Formation energy, mean nearest-neighbour distance and density across crystals that contain tantalum

The table below lists formation energy, mean nearest-neighbour distance and density for 12 crystals that contain tantalum. These are calculated values, obtained with r2SCAN using VASP 6.6.1. The mean atomic mass is listed for reference. It is fixed by the formula rather than computed.

```
crystal     structure  formation energy (eV/atom)  mean nearest-neighbour distance (Å)  mean atomic mass (u)  density (g/cm³)
LuYTa2O8           P2                      -3.578                                 1.98                  62.8              8.6
TaNb2VO8         Cmm2                      -2.893                                 2.00                  45.5              6.5
KNaTa2O6           R3                      -2.882                                 2.05                  52.0              6.1
Cs2TaBr6        Fm-3m                      -1.659                                 2.85                 102.9              4.8
TiTaWN3            Pm                      -1.242                                 2.16                  75.8             12.3
TaNb3P4            Cc                      -1.080                                 2.53                  72.9              7.6
TaNb3AsP3          Cm                      -0.995                                 2.54                  78.4              8.0
TiTa2V2C5      I4/mmm                      -0.701                                 2.10                  57.2              9.3
Ta3NbC5            Cm                      -0.249                                 2.15                  77.3             10.6
TiTaAl3Co3       R-3m                      -0.204                                 2.63                  60.8              7.6
TiTaC2          P-6m2                      -0.185                                 2.20                  63.2              8.9
TaSi4C5          P3m1                      -0.179                                 1.91                  35.3              5.3
```

Of all the entries, Cs2TaBr6 comes out with the largest mean nearest-neighbour distance (2.85 Å) and TaSi4C5 with the smallest (1.91 Å). The mean atomic mass and the mean nearest-neighbour distance broadly move together here. A higher mean atomic mass usually means a larger mean nearest-neighbour distance, though not in every case. Ta3NbC5 goes against this. Its mean atomic mass is higher than that of TiTaAl3Co3 (77.3 u against 60.8 u), yet its mean nearest-neighbour distance is smaller (2.15 Å against 2.63 Å). Keep in mind that these results say nothing about whether each crystal can be made. Some of them exist only on paper.